## Density of states near the Fermi level and net spin moment per atom for a set of films that contain nickel

For 10 films that contain nickel I computed density of states near the Fermi level and net spin moment per atom at the AM05 level in SIESTA 5.4.2. The table gives the values. Before these calculations, I had relaxed the crystal structures with PBE.

| crystal | crystal structure | film | DOS within 0.2 eV of the Fermi level (states/eV per atom) | net moment per atom (μB) |
|---|---|---|---|---|
| Fe5Ni4Pt(110) | Pmmm | 8.4 Å | 0.92 | 1.7 |
| Fe3Ni2Sb10(001) | – | 8 Å, Ni at the surface | 0.92 | 0.2 |
| Fe2Ni2Pd(001) | – | 13 Å, Pd at the surface | 0.95 | 1.5 |
| Fe2CoNi(110) | P4/mmm | 6.2 Å | 0.95 | 2.0 |
| Fe2Ni2Pt(001) | – | 13 Å, Pt at the surface | 0.96 | 1.5 |
| Fe2Ni3(001) | – | 13 Å, Ni at the surface | 1.00 | 1.5 |
| FeNi2(110) | I4/mmm | 8.9 Å | 1.00 | 1.4 |
| Fe2CoNi2(001) | – | 13 Å, Co at the surface | 1.03 | 1.7 |
| Fe2NiRu(110) | P4/mmm | 4.2 Å | 1.67 | 1.8 |
| Ni3Pd(111) | Cu3Au type | 4.2 Å | 2.03 | 0.6 |

Comparing the net spin moment per atom with the density of states near the Fermi level, I find no consistent pattern.